### Computed density, minimum optical phonon frequency and maximum zone-centre phonon frequency without LO shift for crystals of space group Pmmm

For 10 crystals of space group Pmmm, the density, minimum optical phonon frequency and maximum zone-centre phonon frequency without LO shift were calculated with r2SCAN using the unnamed code, and the results are given in the table.

```
crystal      density (g/cm³)  min. optical phonon at Γ (cm⁻¹)  max. phonon at Γ, no LO shift (cm⁻¹)
Cu2AuPd6Sn3           11.510                               52                                195.43
NiCuPd4Sn2            10.789                               84                                216.15
TiTaGe2                9.604                               82                                221.15
MnGaNiRh               9.124                              135                                275.92
ZrHfTi2N4              8.100                              104                                617.40
TiNbCu2                7.735                              128                                270.88
SnPb3Se2S2             7.235                              -98                                196.61
Ge3SnO8                6.413                              112                                871.70
AlCuSnAs2              5.296                              -41                                312.38
MgAl3B8                3.089                              222                                974.95
```

Across the table, a higher maximum zone-centre phonon frequency without LO shift mostly coincides with a lower density. Counter to the trend, MnGaNiRh shows a density of 9.124 g/cm³, which is higher than the 7.235 g/cm³ found for SnPb3Se2S2, even though MnGaNiRh has the higher maximum zone-centre phonon frequency without LO shift (275.92 cm⁻¹ against 196.61 cm⁻¹). The highest density in the table is found for Cu2AuPd6Sn3 (11.510 g/cm³), and the lowest density for MgAl3B8 (3.089 g/cm³). In the table, negative phonon frequencies denote imaginary frequencies, which indicate that the structure is not stable in this form.